Computed with PBEsol (SIESTA): net spin moments per atom for 15 crystals that contain vanadium. Relaxation was done separately, with PBE. Mean atomic masses are from the formulas, not from the runs.

| crystal | structure | net moment per atom (μB) | mean atomic mass (u) |
|---|---|---|---|
| ScHf2V | Pmm2 | 0.270 | 113.22 |
| BaV2PbSe6 | P-6m2 | 0.173 | 92.02 |
| ScZr2V | Pmm2 | 0.304 | 69.59 |
| TaVCN | Pmm2 | 0.001 | 64.48 |
| Hf2VWO8 | C2/m | 0.232 | 59.98 |
| VHI | P6_3/mmc | 1.000 | 59.62 |
| Ba2TiVS6 | P-3m1 | 0.027 | 56.58 |
| V2SeS | P-6m2 | 0.990 | 53.23 |
| La2TiVO6 | P4/mmm | 0.152 | 47.26 |
| LaYV2O6 | P4/mmm | 0.237 | 42.57 |
| V4GaS8 | F-43m | 0.385 | 40.77 |
| HfV3O8 | Immm | 0.250 | 38.28 |
| CaMgV2P4 | P4/mmm | 0.244 | 36.27 |
| Ca2VMnO6 | P4/mmm | 0.280 | 28.20 |
| Li2ScVO4 | P2/m | 0.250 | 21.72 |

VHI has the largest net spin moment per atom (1.000 μB), TaVCN the smallest (0.001 μB). In this set, the net spin moment per atom shows no clear trend with the mean atomic mass. With almost equal mean atomic mass (59.98 u and 59.62 u), Hf2VWO8 and VHI still differ clearly in net spin moment per atom (0.232 μB and 1.000 μB).